For 11 crystals that contain cobalt I calculated the Young's modulus, transverse speed of sound and Poisson's ratio with MACE-MPA-0, using MACE 0.3.16, and collected the results in the table below. The mean atomic mass is listed for reference. It is fixed by the composition, not computed.

```
crystal       structure  Young's modulus (GPa)  transverse speed of sound (km/s)  mean atomic mass (u)  Poisson's ratio
CoNiPdRuSi8          Cm                  81.66                             2.337                 45.82             0.42
LaCo3Ni2           Cmmm                 122.30                             2.353                 72.18             0.34
CoNiB2           P4/mmm                 355.74                             4.201                 34.81             0.34
CoSb2              Pa-3                 100.33                             2.134                100.82             0.33
FeCo2Ni            Cmmm                 180.39                             2.812                 58.10             0.32
Co3Au        Cu3Au type                 217.46                             2.616                 93.44             0.30
CoNiRu             C2/m                 275.28                             3.248                 72.90             0.30
Co2Ir              P3m1                 332.64                             3.054                103.36             0.29
FeCo3Si4             R3                 342.20                             4.499                 43.12             0.26
FeCoB              Pbcm                 362.80                             4.294                 41.86             0.24
MnCoSiGe           P2_1                 240.98                             3.610                 53.65             0.24
```

There is a general tendency for the transverse speed of sound to be lower when the Poisson's ratio is higher, but it is a tendency, not a strict rule. For CoNiB2 and Co3Au, the Poisson's ratio is 0.34 and 0.30, and the transverse speed of sound is 4.201 km/s and 2.616 km/s. Here the crystal with the higher Poisson's ratio has the higher transverse speed of sound, against the tendency. The mean Poisson's ratio is 0.34 for the 5 crystals that contain nickel and 0.28 for all the others.